Table of volume per atom and band gap for crystals that contain oxygen

The following table gathers 13 crystals that contain oxygen, together with their volume per atom and band gap as calculated at the LDA level in VASP.

```
crystal        structure  volume per atom (Å³)  band gap (eV)
CO2               P6_422                 7.916            6.3
YScO3                R3c                12.327            4.5
SrCaZrHfO6         F-43m                13.455            3.4
TaAgO3              R-3c                11.666            1.6
VO2               rutile                 9.329            0.0
Sr4ZrTiMn2O12     I4/mmm                11.598            0.0
Cs2Rb2WSeO6           P3                22.528            2.1
HfO2            P4_2/nmc                10.523            4.5
Lu3YO6                Pm                12.095            4.3
In2Cd3GeO8            Cm                13.168            0.3
GaInCd3GeO8           Cm                12.496            0.5
ScGa2PO7              Cm                11.407            4.1
Mg2Ti3SnO10           Cm                11.464            2.9
```

The volume per atom and the band gap do not appear to be related in any clear way for these crystals. Sr4ZrTiMn2O12 and ScGa2PO7 have nearly equal volumes per atom, 11.598 Å³ and 11.407 Å³, yet quite different band gaps, 0.0 eV and 4.1 eV. Band gaps calculated with LDA are usually smaller than measured ones. Volumes calculated with LDA are usually slightly smaller than measured, which makes the densities slightly too high.